Results for crystals that contain oxygen: mean nearest-neighbour distance, density and band gap

Using CP2K and PBE, we obtained the mean nearest-neighbour distance, density and band gap of 12 crystals that contain oxygen, listed in the table that follows. The mean atomic mass needs no calculation beyond the formula of each crystal.

| crystal | structure | mean nearest-neighbour distance (Å) | density (g/cm³) | mean atomic mass (u) | band gap (eV) |
|---|---|---|---|---|---|
| Al2O3 | R-3 | 1.8651 | 3.681 | 20 | 5.7 |
| Sr2HfSi2O8 | P4bm | 1.8203 | 4.672 | 41 | 4.0 |
| TiGeO4 | P6_3 | 1.7699 | 2.358 | 31 | 4.0 |
| YTaSi2O8 | I-4m2 | 1.7307 | 5.597 | 38 | 3.3 |
| NbAlPb2O6 | I4mm | 2.1265 | 8.421 | 63 | 2.6 |
| SnO2 | R32 | 1.9674 | 3.076 | 50 | 1.9 |
| Li2InRhO4 | P-3m1 | 1.8737 | 4.702 | 37 | 0.3 |
| ZnCdCu2O4 | P4/mmm | 2.2258 | 6.931 | 46 | 0.0 |
| Sr2IrS2O2 | I4/mmm | 2.3836 | 6.032 | 66 | 0.0 |
| Bi4TeSO4 | P4/mmm | 2.5663 | 8.817 | 106 | 0.0 |
| Sr2NbPbO6 | P4/mmm | 2.2408 | 6.149 | 57 | 0.0 |
| BaReO3 | P6_3/mmc | 2.1985 | 7.907 | 74 | 0.0 |

Looking at the mean nearest-neighbour distance, the largest value belongs to Bi4TeSO4 (2.5663 Å) and the smallest to YTaSi2O8 (1.7307 Å). Crystals with a larger mean nearest-neighbour distance mostly show a smaller band gap, although not every pair need follow this. One departure concerns Al2O3 and YTaSi2O8. With 1.8651 Å, Al2O3 has a larger mean nearest-neighbour distance than YTaSi2O8 with 1.7307 Å, but its band gap is larger: 5.7 eV compared with 3.3 eV. Although their mean nearest-neighbour distance is nearly identical, 1.8651 Å for Al2O3 and 1.8737 Å for Li2InRhO4, the two differ clearly in band gap, with 5.7 eV and 0.3 eV.